**Fermi velocity and density of states near the Fermi level of crystals of space group Fmmm**

For 8 crystals of space group Fmmm we calculated the Fermi velocity and density of states near the Fermi level with PBEsol in Quantum ESPRESSO, and the table collects those values. Before these calculations, the crystal structures had already been relaxed with PBE. The mean atomic mass isn't something we calculated. It follows directly from the formula.

```
crystal  mean atomic mass (u)  mean Fermi velocity (×10⁵ m/s)  DOS within 0.2 eV of the Fermi level (states/eV per atom)
NbW2                      154                            7.79                                                       0.46
TaW2                      183                            7.49                                                       0.46
W2Mo                      155                            7.21                                                       0.52
WMo2                      125                            7.11                                                       0.58
TaNb2                     122                            4.66                                                       1.46
TiW2                      139                            4.47                                                       1.01
Fe2Pd                      73                            3.37                                                       0.86
MnFe2                      56                            2.95                                                       1.16
```

Among these crystals, NbW2 has the highest Fermi velocity, 7.79 ×10⁵ m/s, while MnFe2 has the lowest, 2.95 ×10⁵ m/s. If you sort by mean atomic mass, you'll see that the Fermi velocity mostly goes up along with it, so a higher mean atomic mass tends to come with a higher Fermi velocity. Not every crystal fits, though. TaW2 has a mean atomic mass of 183 u against 154 u for NbW2, but its Fermi velocity, at 7.49 ×10⁵ m/s, is lower than the 7.79 ×10⁵ m/s of NbW2. Averaged over the 5 crystals that contain tungsten, the Fermi velocity is 6.81 ×10⁵ m/s, while the others come to 3.66 ×10⁵ m/s.